For this exercise we calculated the elastic constant C33, Debye temperature and bulk modulus of 14 crystals of space group R3m with PBEsol, using VASP 6.6.1, and collected the results in the table.

| crystal | C33 (GPa) | elastic Debye temperature (K) | bulk modulus (GPa) |
|---|---|---|---|
| Mg2AsI | 28.1 | 176.77 | 24.39 |
| BaAsH | 42.9 | 219.51 | 32.54 |
| BaPH | 47.0 | 255.76 | 35.67 |
| SrPH | 63.2 | 334.26 | 40.98 |
| Ge4Te3S | 52.6 | 250.67 | 44.95 |
| In2SbAs | 89.3 | 210.07 | 48.00 |
| AlHgSbSe | 95.7 | 203.45 | 50.59 |
| Ga2In3Sb2As3 | 102.5 | 233.70 | 52.67 |
| ZnBeTeS | 141.1 | 314.35 | 63.23 |
| AlGa4As2P3 | 159.7 | 397.46 | 78.77 |
| NiS | 248.7 | 489.65 | 144.78 |
| Al2CO | 233.1 | 668.87 | 148.94 |
| InAlN2 | 345.6 | 524.42 | 161.90 |
| Ti2NiPtGe2 | 286.5 | 386.52 | 163.20 |

Compare the elastic constant C33 with the bulk modulus: where one is higher, the other is usually higher too. The tendency does not hold for SrPH and Ge4Te3S. The elastic constant C33 of SrPH is higher, 63.2 GPa against 52.6 GPa, but its bulk modulus, 40.98 GPa, is lower than that of Ge4Te3S, 44.95 GPa.